# Crystals that contain germanium: maximum zone-centre phonon frequency without LO shift, elastic constant C12 and elastic constant C13

Calculations with SevenNet-l3i5 in SevenNet give the maximum zone-centre phonon frequency without LO shift, elastic constant C12 and elastic constant C13 of the 13 crystals that contain germanium shown in the table. Unlike the other quantities, the mean atomic mass is taken from the formula rather than calculated.

| crystal | structure | max. phonon at Γ, no LO shift (cm⁻¹) | mean atomic mass (u) | C12 (GPa) | C13 (GPa) |
|---|---|---|---|---|---|
| TaGe3Sn4 | P3m1 | 224.85 | 109 | 39 | 50 |
| Sr2ReGeO6 | P-3m1 | 630.70 | 53 | 43 | 53 |
| Si3GeSn2 | P3m1 | 411.93 | 66 | 48 | 39 |
| Si2Ge3Sn | P3m1 | 332.41 | 65 | 48 | 44 |
| La3ScGe3 | P-6m2 | 226.63 | 97 | 59 | 44 |
| Sr2CrGeO6 | P-3m1 | 619.33 | 40 | 61 | 27 |
| MgAg4Ge | P-6m2 | 241.09 | 88 | 76 | 52 |
| Hf3Co3SiGe2 | P-6 | 355.52 | 98 | 119 | 143 |
| ZnRu2Ge | P4/mmm | 224.48 | 85 | 141 | 154 |
| TiGe2SnO6 | P4/mmm | 867.07 | 41 | 165 | 118 |
| HfGe2SnO8 | I-4 | 756.37 | 48 | 169 | 125 |
| HfGeO4 | R-3m | 565.18 | 53 | 185 | 199 |
| Co2Ni2SiGe | P3m1 | 386.80 | 56 | 236 | 126 |

The maximum zone-centre phonon frequency without LO shift ranges from 224.48 cm⁻¹ for ZnRu2Ge to 867.07 cm⁻¹ for TiGe2SnO6. A higher mean atomic mass tends to go with a lower maximum zone-centre phonon frequency without LO shift. Although the mean atomic mass of Hf3Co3SiGe2 is higher than that of ZnRu2Ge (98 u against 85 u), its maximum zone-centre phonon frequency without LO shift is higher (355.52 cm⁻¹ against 224.48 cm⁻¹). Crystals that contain oxygen, 5 in number, average a maximum zone-centre phonon frequency without LO shift of 687.73 cm⁻¹, the others 300.46 cm⁻¹.